# Calculated distance to the site's neighbours and change in volume per atom of point defects in crystals that contain oxygen

The table lists the distance to the site's neighbours and change in volume per atom of 15 point defects in crystals that contain oxygen, calculated with CHGNet 0.3.0 in the chgnet package.

```
crystal    crystal structure                      defect  mean distance to neighbours (Å)  change in volume (%)
Sr3SiO                  Imma  Sn-doped, cell of 40 atoms                            3.673                   1.0
LiLa2FeO6                R-3                     16.7% S                            2.708                  26.2
LaYO3                  P-3m1  Sc-doped, cell of 30 atoms                            2.537                  −1.1
La5LuO9                   Cm                     11.1% N                            2.462                   0.2
PbTiO3                P2_1/m  Sb-doped, cell of 30 atoms                            2.299                  −1.9
ZrO2                  Pca2_1                     6.25% F                            2.254                   0.8
MgZnAl4O8              F-43m  Cd-doped, cell of 28 atoms                            2.220                   5.0
Sc2Si2O7                C2/m                    16.7% Mg                            2.152                  −0.4
TiZnO3                   R-3  Sc-doped, cell of 40 atoms                            2.110                   1.0
GeO2                  rutile                      25% Ag                            2.072                   7.8
NbPO5                 P4/nmm  Hf-doped, cell of 28 atoms                            2.023                   0.4
Ta2O5                   Pmmn                    12.5% Pt                            1.998                  −0.5
ZnO                 wurtzite                    12.5% Mg                            1.989                  −0.2
MnP2O6                 P-31m   F-doped, cell of 27 atoms                            1.948                   2.0
SiGeN2O                 P2_1                     16.7% B                            1.559                  −3.4
```

The distance to the site's neighbours ranges from 1.559 Å for SiGeN2O with 16.7% B to 3.673 Å for Sn-doped Sr3SiO. The values show no systematic dependence of the change in volume per atom on the distance to the site's neighbours.